## Calculated mean nearest-neighbour distance, formation energy and density for crystals that contain tantalum

The 11 crystals that contain tantalum in the table come with their mean nearest-neighbour distance, formation energy and density. These are SevenNet-0+D3(BJ) results from SevenNet. Note on the mass column: these values come from the formulas, not from the calculations.

```
crystal             mean nearest-neighbour distance (Å)  mean atomic mass (u)  formation energy (eV/atom)  density (g/cm³)
TaPb2BiO6 (Amm2)                                   2.07                 90.03                       -1.77             8.83
TaBi2SbO8 (Cm)                                     2.02                 70.72                       -1.90             8.60
KTaO2 (P6_3/mmc)                                   2.28                 63.01                       -2.19             8.04
TaNb5O15 (P1)                                      1.93                 42.16                       -2.55             5.29
Ba2TaBiO6 (C2/m)                                   2.18                 76.06                       -2.67             7.92
Ta2O5 (Cm)                                         1.94                 63.13                       -2.82             8.07
Ca2ScTaO6 (P4/mmm)                                 2.11                 40.21                       -3.18             5.16
ScTaO4 (P2/c)                                      1.96                 48.32                       -3.29             6.81
LaTaO4 (P2/c)                                      2.01                 63.98                       -3.35             7.70
YTaO4 (C2/c)                                       1.97                 55.64                       -3.35             7.46
YTaO4 (P2/c)                                       1.99                 55.64                       -3.35             7.44
```

The density ranges from 5.16 g/cm³ for Ca2ScTaO6 to 8.83 g/cm³ for TaPb2BiO6. Where the density is higher, the mean atomic mass is usually higher too. Compare KTaO2 (density 8.04 g/cm³, mean atomic mass 63.01 u) with LaTaO4 (density 7.70 g/cm³, mean atomic mass 63.98 u). Here the crystal with the higher density has the lower mean atomic mass. The atoms of LaTaO4 are heavier than those of KTaO2. Even so, LaTaO4 is less dense. Each atom of LaTaO4 takes up 13.805 Å³, while each atom of KTaO2 takes up 13.018 Å³. The larger volume per atom fully accounts for the lower density. Another exception is Ta2O5 compared with Ba2TaBiO6. The higher density belongs to Ta2O5, with 8.07 g/cm³ versus 7.92 g/cm³ for Ba2TaBiO6. The mean atomic mass of Ta2O5 is still lower, at 63.13 u versus 76.06 u for Ba2TaBiO6. Among the entries, 3 contain bismuth. Their density averages 8.45 g/cm³, while the other crystals average 7.00 g/cm³.